In the table, 9 crystals that contain tungsten are listed together with their volume per atom and density, obtained from PBE calculations performed in VASP 6.6.1. No calculation is involved in the mean atomic mass, which is determined by the formula.

\begin{tabular}{lrrr}
\hline
crystal & volume per atom (Å³) & mean atomic mass (u) & density (g/cm³) \\
\hline
Mg2W (I4/mmm) & 18.56 & 77.48 & 6.93 \\
WCl3F (Pm-3m) & 20.25 & 61.84 & 5.07 \\
PtW2 (cubic Laves) & 16.75 & 187.59 & 18.60 \\
WSn (CsCl type) & 18.48 & 151.28 & 13.60 \\
KBaLaWO6 (F-43m) & 16.20 & 59.52 & 6.10 \\
AuW2N3 (R-3m) & 17.47 & 101.11 & 9.61 \\
Zr3W4Se (P4mm) & 18.74 & 136.00 & 12.05 \\
W4S (P6/mmm) & 24.38 & 153.48 & 10.45 \\
WI6 (P6/mmm) & 39.68 & 135.03 & 5.65 \\
\hline
\end{tabular}

The lowest density was calculated for WCl3F, 5.07 g/cm³, whereas PtW2 reaches the highest density in the set, 18.60 g/cm³. A broad positive relation between mean atomic mass and density is observed: a higher mean atomic mass mostly goes with a higher density. This does not hold for WI6 compared with Mg2W. With a higher mean atomic mass, 135.03 u versus 77.48 u, WI6 nonetheless has a lower density, 5.65 g/cm³ versus 6.93 g/cm³. Heavier atoms are found in WI6 than in Mg2W, yet WI6 has the lower density. The cause is the volume per atom, which is 39.68 Å³ for WI6 and 18.56 Å³ for Mg2W. The densities from PBE tend to be slightly too low, since the volumes it gives are usually slightly larger than measured.